MACE was used to calculate density and volume per atom at the MACE-MPA-0 level for 18 crystals of space group P6_3/mmc that contain platinum, and the table reports the values obtained. Mean atomic masses are obtained from the formulas, not from the calculations.

| crystal | density (g/cm³) | volume per atom (Å³) | mean atomic mass (u) |
|---|---|---|---|
| Li2Pt | 8.4 | 13.7 | 69.7 |
| Na2Pt | 6.2 | 21.5 | 80.4 |
| VPtSi | 11.1 | 13.6 | 91.4 |
| MnAlPt | 10.4 | 14.8 | 92.3 |
| CoPtSi | 12.3 | 12.7 | 94.0 |
| Pt2Si3 | 9.8 | 16.0 | 94.9 |
| CoCuPt | 13.2 | 13.3 | 105.9 |
| Zr3Pt | 9.5 | 20.5 | 117.2 |
| SrPtAs | 8.3 | 24.0 | 119.2 |
| Sr4AuPt3As4 | 8.2 | 24.3 | 119.4 |
| Sr4Au3PtAs4 | 8.0 | 25.0 | 119.7 |
| LiPt2Sn | 11.8 | 18.2 | 129.0 |
| Pt2B | 16.8 | 13.2 | 133.7 |
| LaZnPt2 | 12.8 | 19.4 | 148.6 |
| Cs2Pt | 6.1 | 42.1 | 153.6 |
| Pt2Ge | 16.4 | 15.7 | 154.3 |
| NbPt3 | 17.7 | 15.9 | 169.5 |
| Hf3Pt | 15.2 | 19.9 | 182.6 |

A higher density is mostly accompanied by a smaller volume per atom. The tendency does not hold for Hf3Pt compared with Li2Pt. Although the density of Hf3Pt is higher (15.2 g/cm³ against 8.4 g/cm³), its volume per atom, 19.9 Å³, is larger than the 13.7 Å³ of Li2Pt. Hf3Pt is denser than Li2Pt although its volume per atom is larger. The reason is the higher mean atomic mass of Hf3Pt: 182.6 u against 69.7 u. Since density is mean atomic mass divided by volume per atom, the heavier atoms more than offset the larger volume. A close match in density between Na2Pt and Cs2Pt (6.2 g/cm³, 6.1 g/cm³) is accompanied by a clear difference in volume per atom (21.5 Å³, 42.1 Å³).